## Computed formation energy, density and mean nearest-neighbour distance, crystals of space group P2_1/m

Listed below are 9 crystals of space group P2_1/m with their formation energy, density and mean nearest-neighbour distance. All values were calculated with PET-OMAD-S, using UPET.

```
crystal	formation energy (eV/atom)	density (g/cm³)	mean nearest-neighbour distance (Å)
Si2GeSb4	0.345	4.66	2.64
GeSn2P4	0.248	3.91	2.42
GeSn2As4	0.187	4.98	2.54
GeSn2N4	0.101	5.73	1.92
AlCu3	-0.110	7.42	2.50
PdPtSi2	-0.690	10.09	2.43
Ti2SiC	-0.801	4.47	2.16
ZrTa2C3	-0.829	11.84	2.23
Si2GeN4	-0.896	3.95	1.75
```

A larger mean nearest-neighbour distance tends to go with a higher formation energy, though not in every case. AlCu3 goes against this. Its mean nearest-neighbour distance is larger than that of GeSn2P4 (2.50 Å against 2.42 Å), yet its formation energy is lower (-0.110 eV/atom against 0.248 eV/atom). For GeSn2P4 and PdPtSi2 the mean nearest-neighbour distance is nearly equal, 2.42 Å against 2.43 Å, whilst the formation energy is 0.248 eV/atom against -0.690 eV/atom. The smallest mean nearest-neighbour distance is that of Si2GeN4, 1.75 Å. The largest is that of Si2GeSb4, 2.64 Å.